Point defects in crystals that contain sulfur and their calculated distance to the site's neighbours and change in volume per atom

For 9 point defects in crystals that contain sulfur, the distance to the site's neighbours and change in volume per atom were obtained from PBE+D3(BJ) calculations in VASP 6.6.1 and are collected in the following table.

<table>
<tr><th>crystal</th><th>crystal structure</th><th>defect</th><th>mean distance to neighbours (Å)</th><th>change in volume (%)</th></tr>
<tr><td>TaMoSe2S2</td><td>P3m1</td><td>I-doped, cell of 24 atoms</td><td>2.8147</td><td>3.33</td></tr>
<tr><td>ReMo3S8</td><td>Imm2</td><td>12.5% Sb</td><td>2.7446</td><td>4.65</td></tr>
<tr><td>Sn2SeS3</td><td>P3m1</td><td>25% P</td><td>2.6996</td><td>−1.16</td></tr>
<tr><td>SeS</td><td>P2</td><td>16.7% Sb</td><td>2.6077</td><td>−1.33</td></tr>
<tr><td>SiSeS</td><td>P3m1</td><td>Sb-doped, cell of 27 atoms</td><td>2.6059</td><td>3.70</td></tr>
<tr><td>ZrTiS4</td><td>P-3m1</td><td>6.25% As, +1% biaxial strain in the (0001) plane</td><td>2.5884</td><td>−0.97</td></tr>
<tr><td>NbWS4</td><td>P-6m2</td><td>6.25% Cl</td><td>2.5310</td><td>0.25</td></tr>
<tr><td>Mo2Se3S</td><td>P-3m1</td><td>Nb-doped, cell of 36 atoms</td><td>2.5064</td><td>0.51</td></tr>
<tr><td>GaS</td><td>P6_3/mmc</td><td>Ge-doped, −2.25% biaxial strain in the (0001) plane, cell of 32 atoms</td><td>2.4186</td><td>0.04</td></tr>
</table>

The smallest change in volume per atom is obtained for SeS with 16.7% Sb, with −1.33 %, and the largest for ReMo3S8 with 12.5% Sb, with 4.65 %. For the crystals in the table, the distance to the site's neighbours gives no clear indication of the change in volume per atom. The distance to the site's neighbours of SeS with 16.7% Sb and Sb-doped SiSeS is almost the same (2.6077 Å and 2.6059 Å), but their change in volume per atom differs clearly (−1.33 % and 3.70 %). For the 3 crystals that contain molybdenum, the change in volume per atom averages 2.83 %, against 0.09 % for all other entries.